### Crystals that contain silicon, with densities of states near the Fermi level

Calculated densities of states near the Fermi level are tabulated for 9 crystals that contain silicon. Calculations were done with r2SCAN in the unnamed code. The geometries used here come from an earlier relaxation with r2SCAN+rVV10. The mean atomic mass is given by the chemical formula alone and was not calculated.

```json
[
  {"crystal": "SiSn3C2 (P3m1)", "mean atomic mass (u)": 68.0, "DOS within 0.2 eV of the Fermi level (states/eV per atom)": 0.26},
  {"crystal": "SnGeSiC (R3m)", "mean atomic mass (u)": 57.9, "DOS within 0.2 eV of the Fermi level (states/eV per atom)": 0.32},
  {"crystal": "Si2GeC3 (P3m1)", "mean atomic mass (u)": 27.5, "DOS within 0.2 eV of the Fermi level (states/eV per atom)": 0.14},
  {"crystal": "HfSiSnC (R3m)", "mean atomic mass (u)": 84.3, "DOS within 0.2 eV of the Fermi level (states/eV per atom)": 0.51},
  {"crystal": "Si2Te (Cmcm)", "mean atomic mass (u)": 61.3, "DOS within 0.2 eV of the Fermi level (states/eV per atom)": 0.08},
  {"crystal": "TiSi2C3 (P3m1)", "mean atomic mass (u)": 23.3, "DOS within 0.2 eV of the Fermi level (states/eV per atom)": 0.35},
  {"crystal": "SiSnPbC (R3m)", "mean atomic mass (u)": 91.5, "DOS within 0.2 eV of the Fermi level (states/eV per atom)": 0.34},
  {"crystal": "HfSi2C3 (P3m1)", "mean atomic mass (u)": 45.1, "DOS within 0.2 eV of the Fermi level (states/eV per atom)": 0.28},
  {"crystal": "Si2SnC3 (P3m1)", "mean atomic mass (u)": 35.2, "DOS within 0.2 eV of the Fermi level (states/eV per atom)": 0.14}
]
```

No clear relation between the density of states near the Fermi level and the mean atomic mass is seen in this table. Of all entries, HfSiSnC has the highest density of states near the Fermi level (0.51 states/eV per atom) and Si2Te the lowest (0.08 states/eV per atom).

Calculations of this kind do not show whether all of these crystals can be made. Some exist only on paper.